Listed are 7 crystals that contain gallium together with their band gap, Poisson's ratio, estimated Vickers hardness and transverse speed of sound. The numbers come from calculations with LDA, run in VASP 6.6.1.

| crystal | band gap (eV) | Poisson's ratio | estimated Vickers hardness (GPa) | transverse speed of sound (km/s) |
|---|---|---|---|---|
| GaAs (zinc blende) | 0.5 | 0.246 | 6.92 | 2.900 |
| GaAlSb2 (P-4m2) | 0.4 | 0.264 | 4.74 | 2.508 |
| Ga3InSbP3 (R3m) | 0.3 | 0.266 | 6.15 | 2.881 |
| GaB2SbAs2 (P3m1) | 0.2 | 0.208 | 11.12 | 3.597 |
| Ga4Sb3As (P-43m) | 0.0 | 0.256 | 5.20 | 2.466 |
| Ga3SbAsP (P3m1) | 0.0 | 0.256 | 6.19 | 2.798 |
| Al2GaSbP2 (P3m1) | 0.0 | 0.277 | 5.73 | 3.179 |

Knowing the band gap of a crystal here tells you little about its Poisson's ratio, because the two do not track each other in any clear way. Averaged over the 3 crystals that contain phosphorus, the band gap is 0.1 eV, compared with 0.3 eV for the rest.